## Table of maximum zone-centre phonon frequency without LO shift and mean nearest-neighbour distance, crystals that contain sulfur

The table below lists maximum zone-centre phonon frequency without LO shift and mean nearest-neighbour distance for 10 crystals that contain sulfur, calculated with MACE-MPA-0+D3(BJ) in MACE.

| crystal | max. phonon at Γ, no LO shift (cm⁻¹) | mean nearest-neighbour distance (Å) |
|---|---|---|
| HgS (zinc blende) | 169.16 | 2.57 |
| ZnPb2Te2S (P3m1) | 201.44 | 2.78 |
| Sb4Te3S3 (P2/m) | 235.81 | 2.78 |
| In4Te2SeS (P3m1) | 239.38 | 2.72 |
| Hf2TiSe3S3 (P3m1) | 327.12 | 2.54 |
| HfPtSe3S (Pm) | 338.09 | 2.50 |
| AlAgS2 (P3m1) | 409.69 | 2.40 |
| Al8Te2Se3S3 (P3m1) | 410.97 | 2.45 |
| Al2Au2SeS3 (C2) | 416.45 | 2.31 |
| VCu3S4 (P-43m) | 426.55 | 2.24 |

Mean nearest-neighbour distance and maximum zone-centre phonon frequency without LO shift run against each other here: a larger mean nearest-neighbour distance mostly comes with a lower maximum zone-centre phonon frequency without LO shift. The tendency breaks for Sb4Te3S3 and HgS. Although the mean nearest-neighbour distance of Sb4Te3S3 (2.78 Å) is larger than that of HgS (2.57 Å), the maximum zone-centre phonon frequency without LO shift of Sb4Te3S3 (235.81 cm⁻¹) is higher than that of HgS (169.16 cm⁻¹).